**Mean nearest-neighbour distance and density for a set of crystals of space group Pmn2_1 that contain sulfur**

Calculations with MACE-MPA-0 in MACE 0.3.16 were carried out for 13 crystals of space group Pmn2_1 that contain sulfur. The table gives the resulting mean nearest-neighbour distance and density. The mean atomic mass is not a product of the calculations. It is fixed by the chemical formula.

| crystal | mean nearest-neighbour distance (Å) | density (g/cm³) | mean atomic mass (u) |
|---|---|---|---|
| Ca2SeSO6 | 1.79 | 3.3 | 28.7 |
| NbSO | 2.14 | 5.0 | 47.0 |
| MnCu2SiS4 | 2.23 | 3.7 | 42.3 |
| Ag3PS4 | 2.26 | 4.5 | 60.4 |
| FeSeS | 2.27 | 6.2 | 55.6 |
| MnCu2GeS4 | 2.30 | 4.1 | 47.9 |
| TiZnCu2S4 | 2.32 | 3.9 | 46.1 |
| CuAgAs2S2 | 2.33 | 4.8 | 64.2 |
| Ga2SeS | 2.38 | 4.1 | 62.6 |
| CuAgSb2S4 | 2.41 | 4.9 | 67.9 |
| In2SeS | 2.59 | 5.2 | 85.2 |
| Cd2SeS | 2.61 | 4.9 | 84.0 |
| CdTe4S | 2.70 | 5.5 | 109.1 |

A larger mean nearest-neighbour distance generally goes together with a higher mean atomic mass in this table. The tendency does not hold for TiZnCu2S4 and Ag3PS4. Although the mean nearest-neighbour distance of TiZnCu2S4 is larger (2.32 Å, compared with 2.26 Å), its mean atomic mass of 46.1 u is lower than the 60.4 u of Ag3PS4. CdTe4S shows the largest mean nearest-neighbour distance, 2.70 Å, whereas Ca2SeSO6 shows the smallest, 1.79 Å.